# Calculated band gaps of crystals that contain antimony

We calculated the band gaps of 14 crystals that contain antimony with HSEsol, using VASP, and collected the results in the table below. We took structures that had already been relaxed with LDA. The mean atomic mass needs no calculation of this kind, since the formula fixes it.

```
crystal	structure	mean atomic mass (u)	band gap (eV)
Ba2TaSbO6	Fm-3m	67.34	2.572
Al3Sb2As	I-4m2	66.56	1.599
Al2InSb3	P3m1	89.01	1.545
VSbO5	Amm2	36.10	1.533
Ga3SbAsP	Imm2	72.80	1.164
AlIn2Sb3	P3m1	103.65	1.163
GaAlSb2	P3m1	85.06	0.902
ZnSnSb2	I-42d	106.90	0.657
InSb	zinc blende	118.29	0.573
In4Sb3P	P-43m	106.94	0.541
AlGaIn2Sb4	R3m	101.67	0.454
In3Sb2As	I-4m2	110.48	0.334
Al3Ga3Sb5As	P3m1	81.15	0.241
GeSb2Te4	I-4m2	118.08	0.000
```

As a rule of thumb for this table, the higher the mean atomic mass, the smaller the band gap, although the trend is not strict. For ZnSnSb2 against Al3Ga3Sb5As it works the other way: the higher mean atomic mass belongs to ZnSnSb2 (106.90 u against 81.15 u), but the band gap of ZnSnSb2 is larger (0.657 eV against 0.241 eV).